On the formation energy, density and longitudinal speed of sound of crystals that contain gallium

We calculated the formation energy, density and longitudinal speed of sound of 9 crystals that contain gallium with SevenNet-l3i5, using SevenNet, and the results are given below. The mean atomic mass followed directly from the chemical formula.

| crystal | structure | formation energy (eV/atom) | density (g/cm³) | longitudinal speed of sound (km/s) | mean atomic mass (u) |
|---|---|---|---|---|---|
| Cs2AlGaS4 | C2 | -1.2158 | 3.1 | 2.530 | 61 |
| Al2Ga3InP6 | Pm | -0.4603 | 3.6 | 5.854 | 47 |
| GaBP2 | P-4m2 | -0.2695 | 3.9 | 7.348 | 36 |
| Al3GaO6 | R3 | -2.7129 | 4.5 | 9.207 | 25 |
| Nb3AlGa2N8 | Pm | -0.6800 | 4.7 | 5.312 | 40 |
| Al2Ga2InSb5 | C2 | -0.1450 | 4.9 | 3.474 | 92 |
| Y3GaO6 | R3 | -3.0315 | 5.3 | 6.350 | 43 |
| Al2GaCd3Bi3Te3 | Cm | -0.2049 | 5.8 | 2.938 | 123 |
| NbGa2W5 | P-4m2 | -0.0160 | 14.9 | 4.726 | 144 |

On the whole, the longitudinal speed of sound fell as the mean atomic mass rose, though not in every case. This did not hold for NbGa2W5 and Cs2AlGaS4. NbGa2W5 had a higher mean atomic mass (144 u, against 61 u for Cs2AlGaS4), and yet its longitudinal speed of sound was higher: 4.726 km/s against 2.530 km/s. At the top of the range in longitudinal speed of sound stood Al3GaO6 with 9.207 km/s, and at the bottom Cs2AlGaS4 with 2.530 km/s.